This table holds calculated values of the change in volume per atom and maximum gap near the Fermi level for 9 tungsten-doped crystals. The calculations were done in Quantum ESPRESSO 7.5 at the PBE level.

| crystal | crystal structure | defect | change in volume (%) | max. gap near the Fermi level (eV) |
|---|---|---|---|---|
| Li2NbBiO6 | R-3 | W-doped, cell of 40 atoms | 0.7 | 0.94 |
| HfVO4 | Pmn2_1 | W-doped, cell of 24 atoms | 2.5 | 1.22 |
| TaNbO5 | Pm | W-doped, cell of 28 atoms | -0.5 | 1.58 |
| NaLiNb2O6 | R3 | W-doped, cell of 40 atoms | -0.5 | 2.41 |
| Li2HfMoO6 | R3 | W-doped, cell of 40 atoms | 0.1 | 2.54 |
| Ba3SrNb2O9 | P-3m1 | W-doped, cell of 30 atoms | -1.2 | 2.61 |
| Ba2YTaO6 | Fm-3m | W-doped, cell of 40 atoms | -0.5 | 2.90 |
| LaYTa2O8 | P2 | W-doped, cell of 24 atoms | -0.3 | 2.96 |
| ScAl2InO6 | R3 | W-doped, cell of 40 atoms | 0.7 | 3.23 |

The largest maximum gap near the Fermi level in the table belongs to W-doped ScAl2InO6 (3.23 eV). The smallest maximum gap near the Fermi level belongs to W-doped Li2NbBiO6 (0.94 eV). If we compare the change in volume per atom with the maximum gap near the Fermi level, no consistent pattern appears for these crystals.